Here 8 films with (100) faces that contain aluminium are set side by side by their work function and density of states near the Fermi level. Every value was computed with PBE using CP2K. The geometry of each crystal came from an earlier relaxation with LDA, a method other than the one used for the values here.

| crystal | crystal structure | film | work function (eV) | DOS within 0.2 eV of the Fermi level (states/eV per atom) |
|---|---|---|---|---|
| TaAl2Ni(100) | I-4m2 | 9.4 Å | 4.38 | 0.709 |
| TiTaAl4(100) | P2/m | 6.0 Å | 4.40 | 0.548 |
| HfAl3(100) | I4/mmm | 9.8 Å | 4.33 | 0.369 |
| Li3AlMo2O6(100) | C2/m | 13.5 Å | 3.99 | 0.238 |
| AlNi2Bi(100) | Pmn2_1 | 5.9 Å | 4.36 | 0.630 |
| TiNb2Al9(100) | C2/m | 20.4 Å | 4.37 | 0.429 |
| Al8Co3(100) | C2/m | 4.0 Å | 4.36 | 0.975 |
| MgAl2InSi2(100) | Pmn2_1 | 6.0 Å | 4.11 | 0.244 |

Of all the crystals listed, TiTaAl4(100) has the largest work function, namely 4.40 eV, and Li3AlMo2O6(100) the smallest, namely 3.99 eV. There is a general trend linking the two properties. Crystals whose density of states near the Fermi level is higher mostly have a work function that is larger too. The trend does not always hold. Al8Co3(100) has a higher density of states near the Fermi level than TiTaAl4(100) (0.975 states/eV per atom against 0.548 states/eV per atom), yet its work function is smaller: 4.36 eV compared with 4.40 eV.